## Data set: change in volume per atom, distance to the site's neighbours and maximum atomic spin moment of hafnium-doped crystals that contain oxygen

We calculate the change in volume per atom, distance to the site's neighbours and maximum atomic spin moment of 10 hafnium-doped crystals that contain oxygen with PBE, running VASP, and collect the results in this table.

<table>
<tr><th>crystal</th><th>crystal structure</th><th>defect</th><th>change in volume (%)</th><th>mean distance to neighbours (Å)</th><th>max. spin moment of an atom (μB)</th></tr>
<tr><td>YTaO4</td><td>C2/c</td><td>Hf-doped, cell of 24 atoms</td><td>-3.20</td><td>2.2386</td><td>0.5</td></tr>
<tr><td>Y2TaNbO8</td><td>C2</td><td>Hf-doped, cell of 24 atoms</td><td>-3.20</td><td>2.2381</td><td>0.3</td></tr>
<tr><td>ScFeO3</td><td>R32</td><td>Hf-doped, cell of 40 atoms</td><td>-0.50</td><td>2.0978</td><td>4.0</td></tr>
<tr><td>TaCrO4</td><td>Cmmm</td><td>Hf-doped, cell of 24 atoms</td><td>0.19</td><td>2.0752</td><td>2.6</td></tr>
<tr><td>La4Y2O9</td><td>P3m1</td><td>Hf-doped, cell of 45 atoms</td><td>0.30</td><td>2.0442</td><td>0.1</td></tr>
<tr><td>Li2NbBiO6</td><td>R3</td><td>Hf-doped, cell of 40 atoms</td><td>0.58</td><td>2.1039</td><td>0.1</td></tr>
<tr><td>LiTaO3</td><td>R3c</td><td>Hf-doped, cell of 40 atoms</td><td>1.04</td><td>2.0764</td><td>0.1</td></tr>
<tr><td>NbMnO4</td><td>Cmmm</td><td>Hf-doped, cell of 24 atoms</td><td>1.07</td><td>2.0664</td><td>3.9</td></tr>
<tr><td>LuTaO4</td><td>P2/c</td><td>Hf-doped, cell of 24 atoms</td><td>1.48</td><td>2.0970</td><td>0.2</td></tr>
<tr><td>TiVO3</td><td>R-3</td><td>Hf-doped, cell of 40 atoms</td><td>1.67</td><td>2.0958</td><td>1.9</td></tr>
</table>

We see no clear link between the change in volume per atom and the maximum atomic spin moment across this table. The 3 crystals that contain yttrium have a mean maximum atomic spin moment of 0.3 μB. The others average 1.8 μB.